Crystals with the fluorite structure compared by formation energy and lattice parameter a

SevenNet calculations at the SevenNet-l3i5 level gave the formation energy and lattice parameter a of the 13 crystals with the fluorite structure listed here.

| crystal | formation energy (eV/atom) | a (Å) |
|---|---|---|
| CaF2 | -3.9712 | 5.512 |
| HfO2 | -3.4705 | 5.076 |
| ZrO2 | -3.2785 | 5.149 |
| TiO2 | -2.7567 | 4.838 |
| CaCl2 | -2.3879 | 6.746 |
| HfS2 | -1.3050 | 6.232 |
| HfCl2 | -0.7517 | 6.290 |
| ZrH2 | -0.5335 | 4.821 |
| HfH2 | -0.4646 | 4.730 |
| TaAl2 | 0.6121 | 6.273 |
| PtW2 | 0.6597 | 6.073 |
| NiW2 | 0.6801 | 5.772 |
| RuMo2 | 0.7357 | 6.048 |

Across these entries, formation energy and lattice parameter a vary without a clear connection. The 3 crystals that contain oxygen have a mean lattice parameter a of 5.021 Å, the others one of 5.850 Å.